## Table of crystals of space group P3m1 with their lattice parameter a, band gap and elastic constant C33

I calculated the lattice parameter a, band gap and elastic constant C33 for 13 crystals of space group P3m1 with vdW-DF-cx, using SIESTA, and put the results in the table below.

| crystal | a (Å) | band gap (eV) | C33 (GPa) |
|---|---|---|---|
| SrCdSnH2 | 4.786 | 0.000 | 50.61 |
| ZnCdTe2 | 4.474 | 0.796 | 84.74 |
| BaAlSiH | 4.332 | 0.621 | 63.58 |
| ZnCdSe2 | 4.174 | 0.800 | 99.32 |
| Al3SbAs2 | 4.164 | 0.728 | 124.21 |
| MgZnSe2 | 4.144 | 1.746 | 85.55 |
| Ga3InTe2Se2 | 4.015 | 0.346 | 30.62 |
| CdZnS2 | 3.974 | 1.475 | 123.66 |
| SnSeS | 3.799 | 0.630 | 32.15 |
| PtSeS | 3.677 | 0.000 | 32.15 |
| Zn2IN | 3.629 | 0.266 | 73.98 |
| Zn2BrN | 3.502 | 0.211 | 75.95 |
| ZnSiN2 | 3.058 | 0.736 | 395.58 |

The highest elastic constant C33 here belongs to ZnSiN2, at 395.58 GPa. The lowest elastic constant C33 belongs to Ga3InTe2Se2, at 30.62 GPa. Going up in elastic constant C33, the band gap mostly goes up as well: a higher elastic constant C33 tends to come with a larger band gap. One exception is Zn2BrN compared with SnSeS: the elastic constant C33 of Zn2BrN is higher (75.95 GPa against 32.15 GPa), but its band gap is smaller, at 0.211 eV against 0.630 eV. The same thing happens with ZnSiN2 and MgZnSe2. The elastic constant C33 of ZnSiN2 is higher than that of MgZnSe2 (395.58 GPa vs. 85.55 GPa), yet its band gap is smaller (0.736 eV vs. 1.746 eV). The 3 crystals that contain nitrogen have a mean elastic constant C33 of 181.84 GPa. The rest come to 72.66 GPa. Whether each of these crystals can actually be made isn't something these calculations reveal, and some of them exist only on paper.